### Point defects in crystals that contain carbon compared by defect formation energy, maximum shift of a host atom, density of states near the Fermi level and outward shift of the neighbours

We report here the defect formation energy, maximum shift of a host atom, density of states near the Fermi level and outward shift of the neighbours of 10 point defects in crystals that contain carbon. Each value comes from an r2SCAN calculation run in the unnamed code.

<table>
<tr><th>crystal</th><th>crystal structure</th><th>defect</th><th>defect formation energy (eV)</th><th>max. shift of a host atom (Å)</th><th>DOS within 0.4 eV of the Fermi level (states/eV per atom)</th><th>mean outward shift of neighbours (Å)</th></tr>
<tr><td>Nb2CN</td><td>P3m1</td><td>C vacancy, cell of 35 atoms</td><td>0.78</td><td>0.327</td><td>0.510</td><td>0.0</td></tr>
<tr><td>Hf2CO</td><td>R-3m</td><td>O vacancy, cell of 27 atoms</td><td>4.70</td><td>0.088</td><td>0.283</td><td>0.0</td></tr>
<tr><td>Ti3Al2W3C4</td><td>P-3m1</td><td>W vacancy (3-fold site), cell of 47 atoms</td><td>2.47</td><td>0.089</td><td>0.317</td><td>0.0</td></tr>
<tr><td>Ta3CN2</td><td>R32</td><td>N vacancy, cell of 23 atoms</td><td>4.05</td><td>0.031</td><td>0.413</td><td>0.0</td></tr>
<tr><td>HfTa2Nb2C5</td><td>R3m</td><td>Nb vacancy (site 2 of 2), cell of 29 atoms</td><td>4.65</td><td>0.106</td><td>0.251</td><td>0.0</td></tr>
<tr><td>TaNbCN</td><td>Pmm2</td><td>C vacancy, cell of 31 atoms</td><td>1.71</td><td>0.054</td><td>0.453</td><td>0.0</td></tr>
<tr><td>Hf3Ti3C2N4</td><td>Cm</td><td>Hf vacancy (next to 3 C and 3 N), cell of 35 atoms</td><td>4.65</td><td>0.154</td><td>0.236</td><td>0.1</td></tr>
<tr><td>TaNbSi2C4</td><td>P3m1</td><td>Nb-on-Si antisite (site 1 of 2), cell of 32 atoms</td><td>0.08</td><td>0.175</td><td>0.322</td><td>0.1</td></tr>
<tr><td>Ta2CN</td><td>P3m1</td><td>Ta vacancy (next to 3 C and 1 N), cell of 35 atoms</td><td>3.19</td><td>0.642</td><td>0.383</td><td>0.2</td></tr>
<tr><td>Si6GeC5</td><td>Cm</td><td>Si vacancy (site 4 of 6), cell of 35 atoms</td><td>4.55</td><td>1.235</td><td>0.167</td><td>0.2</td></tr>
</table>

There is a general tendency for the density of states near the Fermi level to be lower in crystals whose defect formation energy is higher. Against this trend, the O vacancy in Hf2CO has a higher defect formation energy than the Si vacancy in Si6GeC5 (4.70 eV versus 4.55 eV), and still the density of states near the Fermi level of the O vacancy in Hf2CO is higher: 0.283 states/eV per atom against 0.167 states/eV per atom.

The defect energies are for neutral defects, with atoms exchanged with the pure elements.